Point defects in crystals that contain chlorine compared by maximum gap near the Fermi level and maximum atomic spin moment

For 8 point defects in crystals that contain chlorine, the maximum gap near the Fermi level and maximum atomic spin moment were calculated with rev-vdW-DF2, using VASP 6.6.1. The results are collected in the table that follows.

| crystal | crystal structure | defect | max. gap near the Fermi level (eV) | max. spin moment of an atom (μB) |
|---|---|---|---|---|
| NiCl2 | R-3m | 4.17% Se, −2% biaxial strain in the (0001) plane | 0.49 | 1.411 |
| ReNCl4 | I4 | Mo-doped, cell of 24 atoms | 0.73 | 0.153 |
| BiSCl | Pnma | Bi vacancy, cell of 23 atoms | 0.80 | 0.181 |
| TaI2Cl2 | Immm | Cu interstitial, cell of 31 atoms | 0.83 | 0.177 |
| CdCl2 | R-3m | Ga-doped, cell of 36 atoms | 2.11 | 0.391 |
| MgZnCl4 | P-4m2 | 12.5% Se | 2.47 | 0.514 |
| BeCl2 | Ibam | 12.5% Te | 3.65 | 0.453 |
| AlClO | Pmmn | N-doped, cell of 24 atoms | 4.67 | 0.454 |

In this table, the maximum atomic spin moment and the maximum gap near the Fermi level show no clear relation to each other.